# Results for crystals that contain oxygen: band gap and mean nearest-neighbour distance

Runs in VASP 6.6.1 with N12 gave the band gap and mean nearest-neighbour distance of the 10 crystals that contain oxygen listed in the table. Mean atomic masses were taken from the formulas, not from the calculations.

```
crystal,band gap (eV),mean nearest-neighbour distance (Å),mean atomic mass (u)
PbO2 (rutile),0.00,2.17,80
VO2 (rutile),0.00,1.90,28
SrRu2O6 (P-31m),0.00,1.99,43
Ba2LiRuO6 (Fm-3m),0.00,2.09,48
Pb2SO (Pmma),0.00,2.68,116
AlGaAu2O4 (R-3m),0.47,1.99,69
K2O (rutile),0.74,2.63,31
Na2O (rutile),1.09,2.28,21
SrTiO3 (I4/mcm),1.87,2.08,37
Li2O (rutile),3.52,1.88,10
```

In most cases, a crystal with a higher mean atomic mass showed a smaller band gap. Against this tendency, the band gap of AlGaAu2O4 (0.47 eV) was larger than that of VO2 (0.00 eV), even though AlGaAu2O4 had the higher mean atomic mass (69 u against 28 u). The series Li2O 3.52 eV, Na2O 1.09 eV, K2O 0.74 eV showed the band gap falling at each step down the group.